## Crystals of space group Cm that contain nitrogen: calculated formation energies

The formation energies reported here for 10 crystals of space group Cm that contain nitrogen are calculated values. I obtained them with r2SCAN, as implemented in GPAW 26.7.0, and list them in the table. I obtained the mean atomic mass from the chemical formula alone, not from the calculations.

| crystal | mean atomic mass (u) | formation energy (eV/atom) |
|---|---|---|
| Nb3W3C2N4 | 76 | -0.659 |
| ZrWN | 96 | -0.840 |
| LuScIn2N4 | 63 | -0.993 |
| TaNb2N3 | 68 | -1.341 |
| Hf3Nb3C2N4 | 75 | -1.364 |
| Zr3Ti3C2N4 | 41 | -1.621 |
| Sc4AsN3 | 37 | -1.632 |
| ZrTi6C2N5 | 34 | -1.676 |
| ZrTiN2 | 42 | -1.885 |
| Y3Sc4N7 | 39 | -2.044 |

I find the highest formation energy for Nb3W3C2N4 (-0.659 eV/atom) and the lowest formation energy for Y3Sc4N7 (-2.044 eV/atom). I observe a general tendency for the mean atomic mass to be higher in crystals whose formation energy is higher, with some exceptions. An exception is LuScIn2N4: its formation energy of -0.993 eV/atom is higher than that of Hf3Nb3C2N4 (-1.364 eV/atom), but its mean atomic mass is lower, 63 u compared with 75 u. I also find the opposite behaviour for Sc4AsN3 and ZrTiN2, where the higher formation energy belongs to Sc4AsN3 (-1.632 eV/atom, compared with -1.885 eV/atom for ZrTiN2) but the mean atomic mass of Sc4AsN3, 37 u, is lower than the 42 u obtained for ZrTiN2. Splitting the table, the 3 crystals that contain titanium average -1.727 eV/atom in formation energy, while the others average -1.268 eV/atom.